All values in the following table come from r2SCAN calculations in VASP 6.6.1 and give the distance to the site's neighbours, change in volume per atom and density of states near the Fermi level of 10 point defects in crystals that contain phosphorus.

| crystal | crystal structure | defect | mean distance to neighbours (Å) | change in volume (%) | DOS within 0.4 eV of the Fermi level (states/eV per atom) |
|---|---|---|---|---|---|
| BaFe2AsP | I4mm | Cs-doped, cell of 25 atoms | 3.70 | 2.07 | 0.71 |
| ThNi2P2 | P4/nmm | 25% Ba | 3.19 | 2.68 | 0.38 |
| In2AsP | R-3m | 14.3% Si | 2.85 | −0.18 | 0.43 |
| In5Sb4P | R3m | Sn-doped, cell of 30 atoms | 2.78 | −0.07 | 0.13 |
| BaPtP | P2_13 | 25% Te | 2.74 | 7.34 | 0.42 |
| YP | rock salt | 6.25% Zr | 2.74 | −1.57 | 0.11 |
| WMoSb2P2 | Cm | 25% Te | 2.73 | 0.69 | 0.34 |
| LaRu4P12 | Im-3 | Co-doped, cell of 34 atoms | 2.30 | −1.14 | 0.17 |
| InB3P4 | P-4m2 | 12.5% Se | 2.18 | 2.50 | 0.19 |
| Al3Ga3PN5 | P3m1 | O-doped, cell of 36 atoms | 2.03 | 1.21 | 0.08 |

As a rule of thumb for this table, a larger distance to the site's neighbours goes along with a higher density of states near the Fermi level, though not in every case. One exception to this is Sn-doped In5Sb4P, which has a larger distance to the site's neighbours than WMoSb2P2 with 25% Te (2.78 Å against 2.73 Å), yet its density of states near the Fermi level of 0.13 states/eV per atom is lower than the 0.34 states/eV per atom of WMoSb2P2 with 25% Te. The same happens with YP with 6.25% Zr and InB3P4 with 12.5% Se: although the distance to the site's neighbours of YP with 6.25% Zr is larger (2.74 Å compared with 2.18 Å), the density of states near the Fermi level of YP with 6.25% Zr is lower, at 0.11 states/eV per atom against 0.19 states/eV per atom for InB3P4 with 12.5% Se. Of all the crystals in the table, Cs-doped BaFe2AsP has the highest density of states near the Fermi level at 0.71 states/eV per atom, while O-doped Al3Ga3PN5 has the lowest at 0.08 states/eV per atom.